### Calculated band gaps for crystals that contain gallium

With WC in ABINIT 10.8.3, the band gaps were calculated for 9 crystals that contain gallium. The results are listed in the table. The crystal structures were relaxed beforehand with PBE. This is a different method. The column of mean atomic mass comes from the formula, not from the calculations.

```
crystal,structure,band gap (eV),mean atomic mass (u)
Ga3InSb4,Amm2,0.00,101.38
GaBi,zinc blende,0.00,139.35
Sc2GaInO6,R3,3.05,37.04
Ga3InSb3P,R3m,0.00,90.03
Ga3InSb3As,R3m,0.00,95.52
ScAlGa2O6,R3,3.78,30.74
LuAlGa2O6,R3,3.28,43.74
Sc3GaO6,R-3,4.14,30.06
GaN,zinc blende,1.47,41.87
```

In most cases, a larger band gap goes with a lower mean atomic mass. Exceptions may occur. Against this tendency, the mean atomic mass of LuAlGa2O6 (43.74 u) is higher than that of Sc2GaInO6 (37.04 u), although LuAlGa2O6 has a larger band gap (3.28 eV against 3.05 eV).